**Minimum direct gap, Debye temperature, maximum zone-centre phonon frequency without LO shift and lattice parameter b for a set of crystals of space group Cmc2_1**

We calculated the minimum direct gap, Debye temperature, maximum zone-centre phonon frequency without LO shift and lattice parameter b of 6 crystals of space group Cmc2_1 with PBEsol in Quantum ESPRESSO 7.5 and give the results in the table.

```json
[
  {"crystal": "Cu2SiO3", "minimum direct gap (eV)": 1.5, "elastic Debye temperature (K)": 303, "max. phonon at Γ, no LO shift (cm⁻¹)": 1017.5, "b (Å)": 5.1590},
  {"crystal": "Si2As2O", "minimum direct gap (eV)": 1.2, "elastic Debye temperature (K)": 343, "max. phonon at Γ, no LO shift (cm⁻¹)": 848.4, "b (Å)": 6.3061},
  {"crystal": "Li2SnO3", "minimum direct gap (eV)": 2.1, "elastic Debye temperature (K)": 375, "max. phonon at Γ, no LO shift (cm⁻¹)": 683.8, "b (Å)": 5.5986},
  {"crystal": "Ti2N2O", "minimum direct gap (eV)": 2.2, "elastic Debye temperature (K)": 415, "max. phonon at Γ, no LO shift (cm⁻¹)": 870.5, "b (Å)": 5.9786},
  {"crystal": "Al2O3", "minimum direct gap (eV)": 4.2, "elastic Debye temperature (K)": 577, "max. phonon at Γ, no LO shift (cm⁻¹)": 1031.3, "b (Å)": 5.5390},
  {"crystal": "Si2N2O", "minimum direct gap (eV)": 5.0, "elastic Debye temperature (K)": 829, "max. phonon at Γ, no LO shift (cm⁻¹)": 1056.5, "b (Å)": 5.5197}
]
```

The highest Debye temperature in the set belongs to Si2N2O at 829 K, the lowest to Cu2SiO3 at 303 K. Crystals with a larger minimum direct gap mostly have a higher Debye temperature as well, though not in every case. One case against the tendency: Cu2SiO3 has a minimum direct gap of 1.5 eV and Si2As2O one of 1.2 eV, but the Debye temperature of Cu2SiO3 (303 K) is lower than that of Si2As2O (343 K).